### A table of maximum shift of a host atom and defect formation energy for point defects in crystals that contain sulfur

The table below lists maximum shift of a host atom and defect formation energy for 9 point defects in crystals that contain sulfur. All values were calculated with PET-MAD-S 1.6+D3(BJ) in UPET 0.3.1.

| crystal | crystal structure | defect | max. shift of a host atom (Å) | defect formation energy (eV) |
|---|---|---|---|---|
| Sb2SeSI2 | P2_1/m | Se-on-S antisite, cell of 24 atoms | 0.069 | 0.19 |
| Mg2Zn3S5 | R3m | Mg-on-Zn antisite (site 3 of 3), cell of 30 atoms | 0.077 | -1.32 |
| Sn2SeS3 | Ima2 | Sn interstitial, cell of 25 atoms | 0.147 | 0.73 |
| BaS3 | P-42_1m | Ba vacancy, cell of 31 atoms | 0.174 | 0.70 |
| Ga2SeS | P3m1 | Ga-on-Se antisite (site 2 of 2), cell of 32 atoms | 0.265 | 3.40 |
| SrBiS2F | – | F vacancy, sheet, cell of 19 atoms | 0.336 | 5.35 |
| GaS | R-3m | S interstitial, cell of 29 atoms | 1.207 | 2.00 |
| HfSnSe2S2 | P2/m | Se interstitial, cell of 25 atoms | 1.314 | 1.43 |
| SnSeS | C2 | Sn vacancy (next to 2 S and 4 Se), cell of 23 atoms | 1.323 | 3.24 |

- At the two ends of the maximum shift of a host atom range sit the Sn vacancy in SnSeS, with 1.323 Å, and the Se-on-S antisite in Sb2SeSI2, with 0.069 Å.
- Crystals with a higher defect formation energy tend to have a larger maximum shift of a host atom as well.
- An exception appears for the Ga-on-Se antisite in Ga2SeS and the Se interstitial in HfSnSe2S2, where the Ga-on-Se antisite in Ga2SeS has the higher defect formation energy (3.40 eV against 1.43 eV) but a smaller maximum shift of a host atom (0.265 Å against 1.314 Å).
- Likewise, the F vacancy in SrBiS2F combines a higher defect formation energy than the Sn vacancy in SnSeS (5.35 eV compared with 3.24 eV) with a maximum shift of a host atom that is smaller (0.336 Å compared with 1.323 Å).
- For the 3 crystals that contain tin, the maximum shift of a host atom averages 0.928 Å. The other crystals average 0.355 Å.